### Computed maximum zone-centre phonon frequency without LO shift and Debye temperature of crystals of space group R3m

For 18 crystals of space group R3m, the maximum zone-centre phonon frequency without LO shift and Debye temperature given below were computed with SevenNet at the SevenNet-l3i5 level.

| crystal | max. phonon at Γ, no LO shift (cm⁻¹) | elastic Debye temperature (K) |
|---|---|---|
| CdPbSeS | 193.36 | 184.90 |
| Ga2In3Sb3As2 | 193.63 | 179.93 |
| Ge2SnPb | 205.89 | 144.50 |
| AlInBiAs | 285.67 | 171.08 |
| CoCu2Pt | 289.48 | 324.80 |
| Zn7Se5S2 | 300.49 | 260.66 |
| Ga6InSb5P2 | 330.58 | 214.51 |
| InBSb2 | 348.85 | 177.34 |
| Al4Sb2AsP | 404.22 | 297.33 |
| Ti2SiN | 480.48 | 613.76 |
| MgZnO2 | 526.03 | 465.90 |
| BaTiO3 | 540.69 | 355.09 |
| ZrNbSiC | 544.88 | 489.95 |
| ScZnInO4 | 585.72 | 439.74 |
| Y2Sc2InN5 | 589.94 | 582.79 |
| Hf4VCN4 | 618.51 | 440.23 |
| CaHfO2F2 | 655.56 | 432.88 |
| Si4PbC5 | 874.27 | 623.68 |

The maximum zone-centre phonon frequency without LO shift ranges from 193.36 cm⁻¹ for CdPbSeS to 874.27 cm⁻¹ for Si4PbC5. In general, the maximum zone-centre phonon frequency without LO shift is higher where the Debye temperature is higher, although the relation is not strict.

One departure from the trend concerns Ti2SiN and CaHfO2F2: the Debye temperature of Ti2SiN is higher (613.76 K versus 432.88 K), yet its maximum zone-centre phonon frequency without LO shift (480.48 cm⁻¹) is lower than that of CaHfO2F2 (655.56 cm⁻¹). The mean maximum zone-centre phonon frequency without LO shift is 679.22 cm⁻¹ for the 3 crystals that contain carbon and 395.37 cm⁻¹ for all others. The Debye temperature of Ti2SiN (613.76 K) is close to that of Si4PbC5 (623.68 K), whereas their maximum zone-centre phonon frequency without LO shift values, 480.48 cm⁻¹ and 874.27 cm⁻¹, are distinctly different.